### Minimum direct gap and electron affinity for a set of films that contain scandium

Listed below are 10 films that contain scandium. For each, the minimum direct gap and electron affinity were obtained by calculation with PBEsol in VASP.

\begin{tabular}{lrrrr}
\hline
crystal & crystal structure & film & minimum direct gap (eV) & electron affinity (eV) \\
\hline
ScGaO3(11-20) & R3c & 5.2 Å & 2.9 & 3.67 \\
Sc2InCu3O6(11-20) & – & 10 Å, In at the surface & 1.1 & 3.58 \\
Y2ScInN4(11-20) & R3m & 8.4 Å & 0.8 & 2.66 \\
NaScZn4N4(100) & P2/m & 11.5 Å & 0.8 & 2.88 \\
ScGaN2(11-20) & R3m & 6.6 Å & 1.9 & 2.63 \\
Li2ScInO4(100) & I-4m2 & 6.4 Å & 2.9 & 2.73 \\
Sc2AlInN4(010) & Cm & 6.3 Å & 1.0 & 3.25 \\
ScInO3(001) & C2/m & 6.6 Å & 2.9 & 3.83 \\
ScOF(010) & P2\_1/c & 7.7 Å & 2.7 & 1.15 \\
YSc4N5(110) & I4/m & 15.3 Å & 0.3 & 3.66 \\
\hline
\end{tabular}

No systematic dependence of the electron affinity on the minimum direct gap can be discerned among the crystals listed. The electron affinity ranges from 1.15 eV for ScOF(010) to 3.83 eV for ScInO3(001).